Calculations with PBEsol in FLEUR supply the effective hole mass and effective electron mass of the 9 crystals that contain tin shown below. The crystal structures had previously been relaxed with r2SCAN, and these calculations were made on the relaxed structures. It should be understood that the mean atomic mass follows from the formula and is not a calculated result.

```
crystal           structure  mean atomic mass (u)  hole mass (mₑ)  electron mass (mₑ)
CsSnBr3    cubic perovskite                 98.27            0.05                 0.1
SiSn            zinc blende                 73.40            0.08                 0.1
KSnP                 P6_3mc                 62.93            0.39                 0.1
SrAlSnH                P3m1                 58.58            0.20                 0.2
Si2SnPbO8              Cmmm                 42.51            1.43                 0.2
ScTaSn2O6             Fm-3m                 55.93            0.38                 0.2
LaTaSn2O6             Fm-3m                 65.33            0.43                 0.3
SnSiO4                 Cmmm                 35.13            1.33                 0.3
Si2GeSnO8              Cmmm                 31.29            1.31                 0.3
```

Of the crystals in the table, Si2SnPbO8 has the largest effective hole mass, at 1.43 mₑ, and CsSnBr3 the smallest, at 0.05 mₑ. The mean atomic mass generally decreases as the effective hole mass increases. Where the effective hole mass is larger, the mean atomic mass is for the most part lower. Compare Si2SnPbO8 and Si2GeSnO8: the effective hole mass is larger for Si2SnPbO8 (1.43 mₑ against 1.31 mₑ), whereas the mean atomic mass of Si2SnPbO8 is higher (42.51 u against 31.29 u). This does not follow the tendency.